## Calculated values of volume per atom and density for crystals that contain iridium

The table lists 11 crystals that contain iridium together with their volume per atom and density, calculated with MACE-MPA-0 in MACE. Mean atomic masses are included for reference. They are fixed by the formula and are not calculated quantities.

| crystal | volume per atom (Å³) | density (g/cm³) | mean atomic mass (u) |
|---|---|---|---|
| Al3Cu2Ir (Fmm2) | 14.006 | 7.9 | 67 |
| Ba3IrO6 (C2/m) | 17.532 | 6.6 | 70 |
| Al8CuPtIr2 (C222) | 15.732 | 7.6 | 72 |
| Ni2PtIrSi4 (Pm) | 13.563 | 9.4 | 77 |
| Cu5Ir (R-3m) | 13.579 | 10.4 | 85 |
| NiIrSi (Amm2) | 12.872 | 12.0 | 93 |
| Ti2Co3Ir3 (R-3m) | 13.346 | 13.2 | 106 |
| IrSe2 (rutile) | 21.285 | 9.1 | 117 |
| CoIr (P3m1) | 13.046 | 16.0 | 126 |
| Ir2B (antifluorite) | 12.441 | 17.6 | 132 |
| BaHfIr6Si4 (P6/mmm) | 16.662 | 13.1 | 132 |

The volume per atom ranges from 12.441 Å³ for Ir2B to 21.285 Å³ for IrSe2. Crystals with a larger volume per atom tend to have a lower density. The tendency does not hold for BaHfIr6Si4 and Ni2PtIrSi4. With a volume per atom of 16.662 Å³, BaHfIr6Si4 exceeds Ni2PtIrSi4 (13.563 Å³), but the density of BaHfIr6Si4, 13.1 g/cm³, is higher than that of Ni2PtIrSi4, 9.4 g/cm³. Although BaHfIr6Si4 has the larger volume per atom, it is the denser of the two, because its mean atomic mass, 132 u, exceeds that of Ni2PtIrSi4, 77 u. Density being mean atomic mass divided by volume per atom, this accounts for the difference completely. The tendency is also violated by Ti2Co3Ir3 relative to NiIrSi. With 13.346 Å³, the volume per atom of Ti2Co3Ir3 is larger than the 12.872 Å³ of NiIrSi, whereas the density of Ti2Co3Ir3 is higher, at 13.2 g/cm³ against 12.0 g/cm³. That Ti2Co3Ir3 is denser than NiIrSi, even with more volume per atom, is explained by the mean atomic masses: 106 u for Ti2Co3Ir3 and 93 u for NiIrSi.